## Table of defect formation energy and gap between filled and empty levels for point defects in crystals that contain tellurium

The table lists the defect formation energy and gap between filled and empty levels of 6 point defects in crystals that contain tellurium, calculated with r2SCAN in the unnamed code.

| crystal | crystal structure | defect | defect formation energy (eV) | gap between filled and empty levels (eV) |
|---|---|---|---|---|
| Pb2TeO5 | C2/m | Te-on-Pb antisite (site 2 of 2), cell of 32 atoms | 0.35 | 1.94 |
| ZnBeTeSe | Pmm2 | Te interstitial, cell of 33 atoms | 2.91 | 1.86 |
| Pb2TeSe | C2/m | Se vacancy (site 2 of 2), cell of 35 atoms | 2.73 | 0.16 |
| SnPb4TeSe4 | Cm | Sn-on-Se antisite (site 2 of 4), cell of 30 atoms | 3.00 | 0.00 |
| Ge3SnTe3Se | Pm | Ge vacancy (site 2 of 3), cell of 31 atoms | 0.13 | 0.00 |
| Sn4TeS7 | – | S vacancy (site 3 of 3), sheet, cell of 35 atoms | 2.64 | 0.00 |

The defect formation energy was highest for the Sn-on-Se antisite in SnPb4TeSe4 (3.00 eV) and lowest for the Ge vacancy in Ge3SnTe3Se (0.13 eV). No clear relation between the defect formation energy and the gap between filled and empty levels was found in this table. The defects carried no charge, and the pure elements served as the reference for exchanged atoms in their energies.